# Table of mean nearest-neighbour distance and effective electron mass for crystals of space group Amm2

Values of mean nearest-neighbour distance and effective electron mass for 8 crystals of space group Amm2 are given below. They were computed with CP2K 2026.2 using PBE. Whether each crystal can be synthesised is not determined by calculations of this kind, and some of them are hypothetical.

```
crystal     mean nearest-neighbour distance (Å)  electron mass (mₑ)
CaTiO3                                     1.98               0.793
SrTi2SnO6                                  1.99               0.929
BaTi2SnO6                                  2.00               1.089
SrCaTi2O6                                  2.02               0.707
SrTiO3                                     2.06               0.669
BaTiO3                                     2.07               0.872
ZrSn2Pb3O9                                 2.14               0.445
CaSn2PbO6                                  2.17               0.537
```

A larger mean nearest-neighbour distance mostly goes with a smaller effective electron mass. BaTi2SnO6 and CaTiO3 do not follow this tendency. The mean nearest-neighbour distance of BaTi2SnO6 is larger (2.00 Å vs. 1.98 Å), yet its effective electron mass is larger than that of CaTiO3 (1.089 mₑ vs. 0.793 mₑ). The tendency also fails for BaTiO3 relative to SrCaTi2O6. With mean nearest-neighbour distance values of 2.07 Å and 2.02 Å, BaTiO3 has the larger mean nearest-neighbour distance, whereas its effective electron mass of 0.872 mₑ is larger than the value of 0.707 mₑ for SrCaTi2O6. In the series CaTiO3 0.793 mₑ, SrTiO3 0.669 mₑ, BaTiO3 0.872 mₑ, one element is replaced by the next heavier member of its group. Effective electron mass does not change monotonically. Effective electron mass: maximum 1.089 mₑ for BaTi2SnO6, minimum 0.445 mₑ for ZrSn2Pb3O9.